We calculated the maximum atomic spin moment and maximum gap near the Fermi level of 15 point defects in crystals that contain lithium with r2SCAN, using the unnamed plane-wave code, and collected the results in the table below.

| crystal | crystal structure | defect | max. spin moment of an atom (μB) | max. gap near the Fermi level (eV) |
|---|---|---|---|---|
| Li6PBrO5 | F-43m | P vacancy, cell of 51 atoms | 1.147 | 4.0 |
| Li3Al2GaO6 | C2/m | Li vacancy (site 1 of 2), cell of 47 atoms | 0.116 | 6.1 |
| Li3PS4 | I-42m | P-on-S antisite, cell of 32 atoms | 0.279 | 1.6 |
| Li4Nb3Mn3Te2O16 | Cm | Li vacancy (site 2 of 4), cell of 27 atoms | 4.131 | 0.6 |
| LiNbO3 | R3c | 7.14% Te | 0.151 | 2.4 |
| Li2CrO4 | Cmcm | 12.5% V | 0.235 | 2.6 |
| LiO | P6_3/mmc | close pair of Co dopants, cell of 72 atoms | 1.759 | 0.5 |
| Li2ZrTeO6 | R3 | Te vacancy, cell of 39 atoms | 0.771 | 1.7 |
| LiVMnO4 | Cmcm | 4.17% N | 4.043 | 0.7 |
| Li2GeO3 | Cmc2_1 | Cl-doped, cell of 36 atoms | 0.152 | 2.6 |
| Li3BiO4 | P2/c | 6.25% F | 0.250 | 1.9 |
| Ca3LiMgB3N6 | R-3m | C-doped, cell of 28 atoms | 0.196 | 1.6 |
| NaLiTaNbO6 | R3 | Li vacancy, cell of 39 atoms | 0.089 | 4.6 |
| LiLa2FeO6 | R-3 | 16.7% S | 2.508 | 0.9 |
| Li2PNO2 | Cmc2_1 | Ge-doped, cell of 36 atoms | 0.469 | 5.3 |

The maximum atomic spin moment and the maximum gap near the Fermi level mostly move in opposite directions here. A crystal with a larger maximum atomic spin moment usually has a smaller maximum gap near the Fermi level. For the P vacancy in Li6PBrO5 against C-doped Ca3LiMgB3N6 it works the other way: the larger maximum atomic spin moment belongs to the P vacancy in Li6PBrO5 (1.147 μB against 0.196 μB), but the maximum gap near the Fermi level of the P vacancy in Li6PBrO5 is larger (4.0 eV against 1.6 eV). Of all the crystals listed, the Li vacancy in Li4Nb3Mn3Te2O16 has the largest maximum atomic spin moment at 4.131 μB, while the Li vacancy in NaLiTaNbO6 has the smallest at 0.089 μB.